Volume per atom and density for a set of crystals of three elements

We calculated the volume per atom and density of 13 crystals of three elements with r2SCAN in VASP and give the results in the table. The mean atomic mass is not a calculated result. It follows directly from the formula.

```
crystal          structure  volume per atom (Å³)  density (g/cm³)  mean atomic mass (u)
H5ClO2              P2_1/c                   9.7             1.55                  9.06
SrMg2O3             I4/mmm                  12.5             4.07                 30.70
Ga4PN3                Amm2                  13.5             5.42                 43.99
HfSiO4               I-4m2                  11.2             6.71                 45.10
GaInN2                P3m1                  13.5             6.53                 53.14
Ga2InP3               P3m1                  22.0             4.36                 57.86
KMgF3     cubic perovskite                  12.5             3.20                 24.08
Ga2AsP                 R3m                  21.5             4.75                 61.34
AlGaBi2              P-4m2                  32.3             6.62                128.67
Ce2CoH               Fd-3m                  19.0             7.43                 85.05
LaRuSi3               I4mm                  18.1             5.94                 64.85
TaO4F                  I-4                  10.2             7.16                 43.99
Ga3AlAs4                Cm                  22.8             4.88                 66.98
```

On the whole, the mean atomic mass rises with the volume per atom: where the volume per atom is larger, the mean atomic mass tends to be higher too. One case against the tendency: KMgF3 has a volume per atom of 12.5 Å³ and TaO4F one of 10.2 Å³, but the mean atomic mass of KMgF3 (24.08 u) is lower than that of TaO4F (43.99 u).